### Computed density of states near the Fermi level, mean nearest-neighbour distance and work function of films that contain nitrogen

The table lists density of states near the Fermi level, mean nearest-neighbour distance and work function for 9 films that contain nitrogen. We compute every value with PBEsol, running Quantum ESPRESSO.

```
crystal	crystal structure	film	DOS within 0.2 eV of the Fermi level (states/eV per atom)	mean nearest-neighbour distance (Å)	work function (eV)
ZrN(001)	rock salt	20.5 Å	0.35	2.243	2.3
Zr3CN2(001)	Immm	19.5 Å	0.30	2.250	2.5
Ga2AsN(11-20)	R3m	5.4 Å	0.42	2.043	4.4
HfTiN2(010)	C2/m	4.6 Å	0.62	2.106	3.4
ZrHfN2(11-20)	P-6m2	6.3 Å	0.58	2.126	3.9
Nb6C5N(10-10)	P-31m	13.8 Å	0.54	2.166	4.2
MoN(11-20)	WC type	10.0 Å	0.55	2.116	4.3
Zr2HfN3(010)	Immm	4.5 Å	0.39	2.204	2.7
VN(11-20)	WC type	8.1 Å	0.62	1.976	4.2
```

If we scan the work function column, Ga2AsN(11-20) comes out on top and ZrN(001) ends up at the bottom. The table shows a clear tendency. Crystals whose work function is larger mostly have a mean nearest-neighbour distance that is smaller.

Nb6C5N(10-10) breaks this: its work function is 4.2 eV against 3.4 eV for HfTiN2(010), so it has the larger work function, yet its mean nearest-neighbour distance of 2.166 Å is larger than the 2.106 Å of HfTiN2(010). We get a mean work function of 2.9 eV for the 4 crystals that contain zirconium and 4.1 eV for all the others.